# Mean nearest-neighbour distance and surface energy computed for a set of films with (100) faces that contain silver

The table lists mean nearest-neighbour distance and surface energy for 9 films with (100) faces that contain silver, calculated with EAM in LAMMPS.

| crystal | crystal structure | film | mean nearest-neighbour distance (Å) | surface energy (J/m²) |
|---|---|---|---|---|
| Ag8Au(100) | I4/mmm | 12.9 Å | 2.8299 | 1.05 |
| Ag(100) | C2/m | 10.3 Å | 2.8262 | 1.08 |
| Al3Ag(100) | C2/m | 14.3 Å | 2.8196 | 0.96 |
| Ag3Pd(100) | I4/mmm | 10.3 Å | 2.7940 | 1.10 |
| AgAu3(100) | I4/mmm | 6.1 Å | 2.7869 | 1.03 |
| Ag5Au4(100) | I4/mmm | 8.6 Å | 2.7789 | 1.05 |
| TiAgPd2(100) | Pmmn | 9.2 Å | 2.7750 | 1.32 |
| CoCuAg2(100) | Ama2 | 8.6 Å | 2.5917 | 1.12 |
| Ni5Ag2(100) | C2/m | 5.1 Å | 2.5032 | 1.37 |

In surface energy, the table spans from Al3Ag(100), at 0.96 J/m², up to Ni5Ag2(100), at 1.37 J/m². Crystals with a higher surface energy tend to have a smaller mean nearest-neighbour distance, though not in every case. A departure from this pattern is seen for Ag(100) and AgAu3(100). Their surface energies are 1.08 J/m² and 1.03 J/m², so Ag(100) has the higher surface energy, but the mean nearest-neighbour distances are 2.8262 Å and 2.7869 Å, so the mean nearest-neighbour distance of Ag(100) is larger. The comparison of Ag8Au(100) with Al3Ag(100) also runs against the tendency. The surface energy of Ag8Au(100) is higher (1.05 J/m² versus 0.96 J/m²), but its mean nearest-neighbour distance is larger (2.8299 Å versus 2.8196 Å).